Calculated surface energy and minimum direct gap of films with (010) faces

Calculated with PBEsol in FLEUR, the surface energy and minimum direct gap of 8 films with (010) faces are collected in the table below.

| crystal | crystal structure | film | surface energy (J/m²) | minimum direct gap (eV) |
|---|---|---|---|---|
| Sc3Al2N5(010) | Immm | 8.8 Å | 1.19 | 0.738 |
| Sc2InN3(010) | Immm | 9.1 Å | 1.11 | 1.323 |
| ZrHfO4(010) | Pmmn | 7.1 Å | 1.11 | 3.539 |
| YScInN3(010) | Imm2 | 9.4 Å | 1.02 | 1.366 |
| Ba2Sn(010) | Pnma | 11.1 Å | 0.52 | 0.240 |
| GeSnTe2(010) | Cm | 8.6 Å | 0.31 | 0.621 |
| InI(010) | Cmcm | 6.2 Å | 0.14 | 1.983 |
| InBr(010) | Cmcm | 18.1 Å | 0.12 | 1.291 |

Of all entries, Sc3Al2N5(010) shows the highest surface energy and InBr(010) the lowest, with 1.19 J/m² and 0.12 J/m² respectively. For these crystals, knowing the minimum direct gap says little about the surface energy. Averaged over the 3 crystals that contain scandium, the surface energy comes to 1.11 J/m². For the others the mean is 0.44 J/m².